For 14 crystals of space group Amm2 that contain oxygen, the mean nearest-neighbour distance and density were calculated at the MACE-MPA-0 level using MACE. The results are collected in the following table. Note on the columns: the mean atomic mass is obtained from the formula, not from the calculations.

| crystal | mean atomic mass (u) | mean nearest-neighbour distance (Å) | density (g/cm³) |
|---|---|---|---|
| WMoO6 | 47.0 | 1.83 | 5.324 |
| TaNbSbAsO10 | 45.0 | 1.85 | 4.544 |
| HfWO5 | 63.2 | 1.93 | 7.151 |
| ZrGeO3 | 42.4 | 1.98 | 4.764 |
| Hf3TiO8 | 59.3 | 2.00 | 8.932 |
| NaLaNi2O4 | 42.9 | 2.01 | 5.041 |
| BaCaTi2O6 | 36.9 | 2.03 | 4.837 |
| NaZr2BiO6 | 51.0 | 2.11 | 5.652 |
| Ba2HfTiO6 | 59.7 | 2.14 | 6.945 |
| BaHf2SnO6 | 70.9 | 2.15 | 7.957 |
| BaCaNb2O6 | 45.9 | 2.16 | 5.535 |
| Ba2ScTaO6 | 59.7 | 2.17 | 6.799 |
| K4BiSbO5 | 51.6 | 2.30 | 3.697 |
| K4Na4ICl3O2 | 36.7 | 2.50 | 2.156 |

Plotting the mean nearest-neighbour distance against the density for these entries gives no recognizable trend. The mean nearest-neighbour distance ranges from 1.83 Å for WMoO6 to 2.50 Å for K4Na4ICl3O2. Calculations of this kind do not show whether all of these crystals can be made. Some of them exist only on paper.